### Defect formation energy and outward shift of the neighbours of point defects in crystals that contain carbon

This table lists the defect formation energy and outward shift of the neighbours of 19 point defects in crystals that contain carbon. We calculate all values with PET-OMat-S in UPET.

| crystal | crystal structure | defect | defect formation energy (eV) | mean outward shift of neighbours (Å) |
|---|---|---|---|---|
| NbVC2 | P-6m2 | V vacancy, cell of 35 atoms | 5.7 | 0.191 |
| TaSiC2 | P6_3mc | Si-on-C antisite (3-fold site), cell of 32 atoms | 1.5 | 0.143 |
| BC2N | Pmm2 | B vacancy, cell of 31 atoms | 5.9 | 0.123 |
| Zr4CN3 | C2/m | Zr vacancy (next to 2 C and 4 N), cell of 31 atoms | 5.9 | 0.106 |
| HfTi2CN2 | I4mm | Hf vacancy, cell of 29 atoms | 4.1 | 0.087 |
| HfTiCN | R3m | Hf vacancy, cell of 27 atoms | 5.2 | 0.080 |
| Si4SnC5 | I-4m2 | C vacancy (site 1 of 3), cell of 49 atoms | 3.5 | 0.072 |
| Si5PbC6 | P3m1 | C vacancy (site 3 of 6), cell of 35 atoms | 2.4 | 0.034 |
| TaNbVC3 | C2/m | Ta vacancy, cell of 23 atoms | 4.4 | 0.025 |
| HfTa2NbC4 | C2/m | Hf vacancy, cell of 31 atoms | 5.1 | 0.024 |
| Ti4AlInC2 | P-6m2 | Al-on-Ti antisite (site 1 of 2), cell of 32 atoms | 1.9 | 0.014 |
| Ti2CN | R-3m | C-on-N antisite, +1.5% biaxial strain in the (0001) plane, cell of 28 atoms | 1.8 | −0.007 |
| ZrHf6TiC2N6 | Pm | C-on-N antisite (site 1 of 6), cell of 32 atoms | 1.5 | −0.015 |
| Nb2SnC | P6_3/mmc | C-on-Sn antisite, cell of 32 atoms | 3.1 | −0.029 |
| HfNbCN | R3m | C-on-N antisite, cell of 28 atoms | 1.3 | −0.030 |
| SnC | zinc blende | C vacancy, cell of 31 atoms | 0.4 | −0.037 |
| Hf2MoSiC4 | P3m1 | Si-on-Mo antisite, cell of 32 atoms | 0.0 | −0.094 |
| Ti3MoSi2C6 | C2 | C vacancy (site 1 of 3), cell of 35 atoms | 1.2 | −0.095 |
| YNi2B2C | I4/mmm | B vacancy, cell of 29 atoms | 2.5 | −0.099 |

For the 5 crystals that contain silicon, the defect formation energy averages 1.7 eV, compared with 3.5 eV for the rest. As a rule, though not without exceptions, the defect formation energy is higher where the outward shift of the neighbours is larger. The Si-on-C antisite in TaSiC2 and the Hf vacancy in HfTa2NbC4 run against this tendency: the Si-on-C antisite in TaSiC2 has the larger outward shift of the neighbours (0.143 Å against 0.024 Å), yet its defect formation energy is lower (1.5 eV against 5.1 eV).

The defects are neutral, and their energies refer to atoms exchanged with the pure elements.